# Calculated formation energy, minimum direct gap and volume per atom of crystals that contain hafnium

Listed below are 19 crystals that contain hafnium together with their formation energy, minimum direct gap and volume per atom, as calculated with HSE06 in the unnamed code. Only the mean atomic mass is not a calculated quantity here. It is determined by the chemical formula. Calculations of this kind do not tell us whether all of these crystals can be made, and some of them exist only on paper.

| crystal | formation energy (eV/atom) | mean atomic mass (u) | minimum direct gap (eV) | volume per atom (Å³) |
|---|---|---|---|---|
| CaHfN2 (I4_1/amd) | -1.525 | 61.65 | 1.077 | 12.9 |
| HfCu2Se3 (C2/m) | -0.907 | 90.42 | 1.552 | 21.3 |
| HfSe2 (Pca2_1) | -1.330 | 112.14 | 1.896 | 22.9 |
| HfCdN2 (P3m1) | -0.825 | 79.73 | 2.201 | 13.6 |
| HfZnCu2S4 (I-42m) | -0.953 | 62.40 | 2.391 | 20.2 |
| Hf2N2O (I4/mmm) | -2.305 | 80.20 | 3.387 | 17.3 |
| Hf2SiSnO8 (Immm) | -2.800 | 52.65 | 3.842 | 11.2 |
| HfSnO4 (I4_1md) | -2.615 | 60.20 | 4.107 | 12.3 |
| HfTiO4 (I4_1md) | -3.374 | 48.39 | 4.230 | 11.4 |
| CaHf2PbO6 (Imm2) | -2.993 | 70.03 | 4.678 | 13.4 |
| HfO2 (Pnma) | -3.505 | 70.16 | 5.012 | 9.9 |
| Ba2ZrHfO6 (P4/mmm) | -3.439 | 64.04 | 5.061 | 14.6 |
| Ba3Zr2HfO9 (P-3m1) | -3.433 | 61.13 | 5.084 | 14.7 |
| ScHfTaO6 (P4_2nm) | -3.420 | 55.60 | 5.225 | 12.1 |
| ZrHfO4 (Pc) | -3.618 | 55.62 | 5.538 | 11.6 |
| HfO2 (P2_1/c) | -3.638 | 70.16 | 5.795 | 11.6 |
| HfGeO4 (I4_1/a) | -2.683 | 52.52 | 6.389 | 10.3 |
| CaHfF6 (Fm-3m) | -4.048 | 41.57 | 9.497 | 19.4 |
| MgHfF6 (R-3) | -3.895 | 39.60 | 9.707 | 15.9 |

On the whole, the minimum direct gap is smaller in crystals whose formation energy is higher, although not in every case. The tendency breaks down for HfGeO4 and HfO2 (Pnma): HfGeO4 has the higher formation energy of the two (-2.683 eV/atom against -3.505 eV/atom), yet its minimum direct gap (6.389 eV) is larger than that of HfO2 (Pnma) (5.012 eV). For HfCdN2 and CaHfN2, the formation energy values are -0.825 eV/atom and -1.525 eV/atom, respectively, so HfCdN2 has the higher formation energy. Its minimum direct gap of 2.201 eV is nevertheless larger than the 1.077 eV of CaHfN2, which again goes against the tendency.